Below are 11 gallium vacancies with their defect formation energy and density of states near the Fermi level. The values come from PBEsol calculations run in VASP.

| crystal | crystal structure | defect | defect formation energy (eV) | DOS within 0.4 eV of the Fermi level (states/eV per atom) |
|---|---|---|---|---|
| GaRu3 | P6_3/mmc | Ga vacancy, cell of 23 atoms | 2.6 | 1.28 |
| Hf6Ga2Fe | P-62m | Ga vacancy, cell of 26 atoms | 3.2 | 1.05 |
| TiGa | P4/mmm | Ga vacancy, cell of 31 atoms | 2.5 | 0.78 |
| LaGa2 | P6/mmm | Ga vacancy, cell of 23 atoms | 2.1 | 0.66 |
| YGa2 | P6/mmm | Ga vacancy, cell of 23 atoms | 0.8 | 0.56 |
| Al2Ga | C2/m | Ga vacancy, cell of 35 atoms | 0.5 | 0.40 |
| Li3Ga2 | R-3m | Ga vacancy, cell of 34 atoms | 1.4 | 0.24 |
| Ga5Sb4As | R3m | Ga vacancy (site 5 of 5), cell of 29 atoms | 2.1 | 0.23 |
| Al2Ga2SbN3 | Pm | Ga vacancy (next to 1 N), cell of 31 atoms | 1.0 | 0.19 |
| GaBSb2 | R3m | Ga vacancy, cell of 27 atoms | 0.3 | 0.19 |
| Ga2AsN | P3m1 | Ga vacancy (3-fold site), cell of 35 atoms | 0.9 | 0.15 |

The defect formation energy ranges from 0.3 eV for the Ga vacancy in GaBSb2 to 3.2 eV for the Ga vacancy in Hf6Ga2Fe. In most pairs of crystals, the one with the higher density of states near the Fermi level also has the higher defect formation energy. Compare the Ga vacancy in YGa2 with the Ga vacancy in Ga5Sb4As. With 0.56 states/eV per atom against 0.23 states/eV per atom, the Ga vacancy in YGa2 has the higher density of states near the Fermi level. Its defect formation energy, however, is lower, at 0.8 eV against 2.1 eV.